Here we have 9 crystals that contain strontium, and for each one the net spin moment per atom and density were calculated with PBE, using VASP 6.6.1.

```
crystal,structure,net moment per atom (μB),density (g/cm³)
SrV2,P4_332,0.385,4.403
SrZrTiFeO6,F-43m,0.400,4.866
Sr2VCrO6,Fm-3m,0.275,5.383
SrEuTeSe,R3m,1.749,5.607
Sr2RhO4,I4/mmm,0.156,5.782
Sr2CdReO6,Fm-3m,0.100,6.589
Sr2RuPbO6,I4/m,0.245,6.642
SrMnPb2,I4/mmm,0.931,7.621
Sr2MnRePb4,I-4m2,0.453,8.803
```

Sr2MnRePb4 comes out with the highest density in the table, 8.803 g/cm³, while SrV2 has the lowest, 4.403 g/cm³. Sorting by density leaves the net spin moments per atom scattered, so for this set there is no clear link between them. The mean density is 7.689 g/cm³ for the 3 crystals that contain lead and 5.438 g/cm³ for all the rest.